**A table of work function, maximum atomic spin moment and density of states near the Fermi level for films with (111) faces**

This table brings together 11 films with (111) faces and their work function, maximum atomic spin moment and density of states near the Fermi level. The numbers come from PBE calculations run in Quantum ESPRESSO 7.5.

```
crystal         crystal structure                    film  work function (eV)  max. spin moment of an atom (μB)  DOS within 0.2 eV of the Fermi level (states/eV per atom)
Ni(111)                       fcc                   6.1 Å               5.012                              0.74                                                        1.9
Ni3Pd(111)                      –  8 Å, Ni at the surface               5.015                              0.80                                                        1.8
Ti3Ag(111)             Cu3Au type                   4.7 Å               4.141                              0.24                                                        1.6
Zr2Ir3Ru3(111)                  –  9 Å, Ru at the surface               4.440                              0.03                                                        1.2
Co(111)                       fcc                  10.2 Å               5.013                              1.83                                                        1.1
MnPt3(111)             Cu3Au type                   6.8 Å               5.231                              4.06                                                        1.1
Fe3Ni3Pt2(111)                  –  9 Å, Ni at the surface               4.942                              2.91                                                        1.0
FePd3(111)             Cu3Au type                  11.2 Å               4.936                              3.37                                                        0.9
FeNi3(111)             Cu3Au type                  10.2 Å               5.049                              3.00                                                        0.8
Cs2MoCl6(111)               Fm-3m                  12.2 Å               5.021                              1.34                                                        0.8
FeSi2(111)               fluorite                   9.3 Å               4.854                              0.00                                                        0.7
```

On the whole, crystals with a larger maximum atomic spin moment also have a larger work function, though not every pair follows this. Not every crystal fits, though. FePd3(111) has a larger maximum atomic spin moment than Ni3Pd(111) (3.37 μB against 0.80 μB), yet a smaller work function (4.936 eV against 5.015 eV). Of all the crystals in the table, MnPt3(111) has the largest maximum atomic spin moment at 4.06 μB, while FeSi2(111) has the smallest maximum atomic spin moment at 0.00 μB.